Distance to the site's neighbours and change in volume per atom of gallium-doped crystals that contain selenium

For 16 gallium-doped crystals that contain selenium, the table gives the distance to the site's neighbours and change in volume per atom as calculated with PBEsol in the unnamed code.

| crystal | crystal structure | defect | mean distance to neighbours (Å) | change in volume (%) |
|---|---|---|---|---|
| CuAgHgSiSe4 | I-4 | Ga-doped, cell of 32 atoms | 2.590 | -0.6 |
| InCuSe2 | R3m | Ga-doped, cell of 28 atoms | 2.465 | -1.4 |
| Zn7TeSe2S4 | R3m | Ga-doped, cell of 42 atoms | 2.532 | 1.1 |
| Bi2SeO2 | I4/mmm | Ga-doped, cell of 25 atoms | 1.900 | -0.9 |
| Hg5Te2Se2S | Cm | Ga-doped, cell of 30 atoms | 2.534 | -0.7 |
| ZnAg2GeSe4 | I-4 | Ga-doped, cell of 40 atoms | 2.415 | -0.2 |
| MgH2SeO5 | C2/c | Ga-doped, cell of 36 atoms | 2.035 | 0.2 |
| ThGeSe | I4/mmm | Ga-doped, cell of 30 atoms | 2.961 | 0.0 |
| ZnCdTeSe | Cm | Ga-doped, cell of 24 atoms | 2.643 | 1.6 |
| MgSe | wurtzite | Ga-doped, cell of 48 atoms | 2.583 | 0.3 |
| Cu2ZnSnSe4 | I-42m | Ga-doped, cell of 40 atoms | 2.449 | 1.9 |
| ZnSnTeSe | R3m | Ga-doped, cell of 28 atoms | 2.919 | -3.7 |
| HfSn3SeS7 | R3m | Ga-doped, cell of 48 atoms | 2.510 | -1.2 |
| Zn6Te3SeS2 | P31m | Ga-doped, cell of 36 atoms | 2.599 | 1.1 |
| Zn2HgTe2Se | Cm | Ga-doped, +4.5% biaxial strain in the (10-10) plane, cell of 24 atoms | 2.621 | -0.5 |
| Cd3Hg3Te4Se2 | P3m1 | Ga-doped, cell of 36 atoms | 2.632 | -0.2 |

Sorting by the change in volume per atom does not give any clear pattern in the distance to the site's neighbours. Highest value of change in volume per atom: Ga-doped Cu2ZnSnSe4, 1.9 %. Lowest value: Ga-doped ZnSnTeSe, -3.7 %.